**Calculated Poisson's ratio and formation energy for crystals that contain scandium**

Here are 9 crystals that contain scandium, and for each one we've got the Poisson's ratio and formation energy, computed with PET-OMAD-S using UPET 0.3.1.

| crystal | Poisson's ratio | formation energy (eV/atom) |
|---|---|---|
| ScInN2 (I-42d) | 0.358 | -0.867 |
| LaScP (I4/mmm) | 0.269 | -1.063 |
| Y2ScAlN4 (R3m) | 0.244 | -1.662 |
| Sc2GeS4 (Cccm) | 0.253 | -1.410 |
| ScAl2InN4 (I-4) | 0.324 | -1.140 |
| YSc4N5 (I4/mmm) | 0.185 | -2.011 |
| Sc2PC2 (I4/mmm) | 0.302 | -0.542 |
| ScNbVMo (Pm) | 0.371 | 0.133 |
| ScTi3Ru4 (Im-3m) | 0.295 | -0.700 |

There's a general trend here: the higher the Poisson's ratio, the higher the formation energy, more or less. ScInN2 and Sc2PC2 don't follow the trend. The Poisson's ratio of ScInN2 is 0.358, that of Sc2PC2 0.302, yet ScInN2 has the lower formation energy: -0.867 eV/atom against -0.542 eV/atom. Likewise, for ScAl2InN4 and ScTi3Ru4 the Poisson's ratio is higher for ScAl2InN4 (0.324 vs. 0.295), while the formation energy of ScAl2InN4 is lower, -1.140 eV/atom against -0.700 eV/atom.